Calculations with rVV10 in the unnamed plane-wave code provide the elastic constant C13, band gap and bulk modulus of the 8 crystals that contain germanium shown in the table below.

| crystal | C13 (GPa) | band gap (eV) | bulk modulus (GPa) |
|---|---|---|---|
| GeI2 (R-3m) | 10.7 | 1.859 | 19.15 |
| AlGeTe3 (P-31m) | 10.9 | 0.655 | 29.08 |
| Ge3I5Br (P3m1) | 11.7 | 1.640 | 20.10 |
| Cr2SiGeS6 (R3) | 16.2 | 0.631 | 43.49 |
| GeS2 (P4_2/nmc) | 16.7 | 0.749 | 34.91 |
| CuGeO2 (P4/nmm) | 25.1 | 0.000 | 46.50 |
| InGe2SbS5 (P3m1) | 26.8 | 0.769 | 42.40 |
| ScGeSnSbTe5 (P3m1) | 27.0 | 0.479 | 39.90 |

The elastic constant C13 is highest for ScGeSnSbTe5, at 27.0 GPa, and lowest for GeI2, at 10.7 GPa. The bulk modulus and the elastic constant C13 rise together in most cases, though not in every pair of crystals. Cr2SiGeS6 departs from this tendency. Its bulk modulus is higher than that of ScGeSnSbTe5 (43.49 GPa against 39.90 GPa), yet its elastic constant C13 is lower (16.2 GPa against 27.0 GPa).